# Crystals of space group P3m1 that contain selenium and their minimum direct gaps

I ran 6 crystals of space group P3m1 that contain selenium through Quantum ESPRESSO 7.5 at the PBE+D3 level. The table gives their minimum direct gaps. I didn't relax the structures with the method used here. They had been relaxed with PBEsol beforehand. I didn't calculate the mean atomic mass. It's taken from the formula of each crystal.

```
crystal      mean atomic mass (u)  minimum direct gap (eV)
Cd2TeSe                     107.8                    0.257
MgCd2SeS2                    65.4                    1.125
MgPb3Te2Se2                 132.4                    1.076
MgCd3Te2Se2                  96.8                    0.424
ZnCdSe2                      83.9                    0.712
Mg3Zn5SeS7                   44.0                    1.800
```

If you sort by minimum direct gap, the mean atomic mass mostly drops as you go. A larger minimum direct gap tends to mean a lower mean atomic mass. Compare MgPb3Te2Se2 with MgCd3Te2Se2. MgPb3Te2Se2 has a larger minimum direct gap (1.076 eV against 0.424 eV). Its mean atomic mass, though, is higher: 132.4 u against 96.8 u. The minimum direct gap ranges from 0.257 eV for Cd2TeSe to 1.800 eV for Mg3Zn5SeS7. Of these crystals, 3 contain tellurium. Their mean minimum direct gap is 0.586 eV, against 1.212 eV for the rest.